The table below lists the density, volume per atom and lattice parameter c of 8 crystals of space group P-31m that contain oxygen. All values were calculated with CHGNet 0.3.0 in the chgnet package.

| crystal | density (g/cm³) | volume per atom (Å³) | c (Å) |
|---|---|---|---|
| NiP2O6 | 4.6 | 8.7 | 4.452 |
| Ti6O | 4.6 | 15.5 | 4.825 |
| CaSb2O6 | 5.1 | 13.8 | 5.074 |
| SrSb2O6 | 5.3 | 14.9 | 5.378 |
| BaSb2O6 | 5.4 | 16.2 | 5.775 |
| PbSb2O6 | 6.6 | 15.2 | 5.440 |
| Sn6O | 7.0 | 24.8 | 5.325 |
| Hf6O | 13.2 | 19.6 | 5.123 |

For CaSb2O6 5.1 g/cm³, SrSb2O6 5.3 g/cm³, BaSb2O6 5.4 g/cm³, where one element moves down its group and the rest is unchanged, the density increases with each step. The density and the volume per atom tend to go together in this table: a higher density usually comes with a larger volume per atom. Compare SrSb2O6 with Ti6O. Although SrSb2O6 has the higher density (5.3 g/cm³ versus 4.6 g/cm³), its volume per atom of 14.9 Å³ is smaller than the 15.5 Å³ of Ti6O. It helps to keep one relation in mind: density equals mean atomic mass over volume per atom. For masses in u and volumes in Å³, the result times 1.6605 is the density in g/cm³.